Using VASP 6.6.1 with PBE0, the minimum direct gaps were calculated for 15 crystals that contain sodium, and the results are collected below. All calculations start from geometries previously relaxed with PBEsol. Unlike the other columns, the mean atomic mass is determined by the formula alone.

```
crystal        structure  mean atomic mass (u)  minimum direct gap (eV)
NaLaTi2O6         P4/mmm                    35                      4.5
Na4TeO5              P-1                    30                      4.7
Na6AsN             P-6m2                    28                      0.4
KNaHgTe2           P-4m2                   104                      1.2
Na2O               Pn-3m                    21                      2.5
BaNa2S2            P-3m1                    49                      4.8
NaAgO       half-Heusler                    49                      0.8
Na2NbPO6             R32                    27                      4.7
Na2S        antifluorite                    26                      4.2
RbK3Na4Se4         P-43m                    51                      3.7
NaSrHfBiO6         F-43m                    59                      4.0
NaLiHgTe2          P-4m2                    97                      1.8
CsNaPb2I6         P4/mmm                   133                      2.6
BaNaCeSbO6         F-43m                    52                      4.8
Na3Bi           P6_3/mmc                    69                      0.9
```

The mean atomic mass and the minimum direct gap of these crystals do not appear to be related in any systematic way.